For 9 films that contain oxygen, the table reports the electron affinity, minimum direct gap and ionisation energy as calculated with HSE06 in the unnamed plane-wave code. The geometries rest on a prior relaxation with r2SCAN, a different method from the one used for the values.

| crystal | crystal structure | film | electron affinity (eV) | minimum direct gap (eV) | ionisation energy (eV) |
|---|---|---|---|---|---|
| LuVO4(110) | I4_1/amd | 7.5 Å | 4.4 | 4.181 | 8.6 |
| HfO2(110) | P4_2/mnm | 6.9 Å | 2.9 | 5.586 | 8.5 |
| ZrO2(101) | P4_2/nmc | 5.9 Å | 2.4 | 5.558 | 7.6 |
| AuO(001) | C2/c | 5.1 Å | 5.7 | 0.798 | 6.5 |
| Th2CeO6(001) | Immm | 17.5 Å | 2.0 | 3.279 | 5.2 |
| KLaTiO4(100) | P4/nmm | 5.7 Å | 1.2 | 4.036 | 5.1 |
| ScGaCu2O4(11-20) | P-3m1 | 4.6 Å | 2.8 | 2.236 | 4.9 |
| NaCoO2(11-20) | R-3m | 8.7 Å | 2.4 | 2.615 | 4.9 |
| Ba2Sr2P2O(100) | I4/mmm | 4.8 Å | 1.3 | 1.235 | 2.5 |

The minimum direct gap ranges from 0.798 eV for AuO(001) to 5.586 eV for HfO2(110). A larger minimum direct gap generally goes along with a higher ionisation energy in this table, although the trend is not strict. NaCoO2(11-20) runs against this trend. Its minimum direct gap is larger than that of AuO(001) (2.615 eV against 0.798 eV), yet its ionisation energy is lower (4.9 eV against 6.5 eV).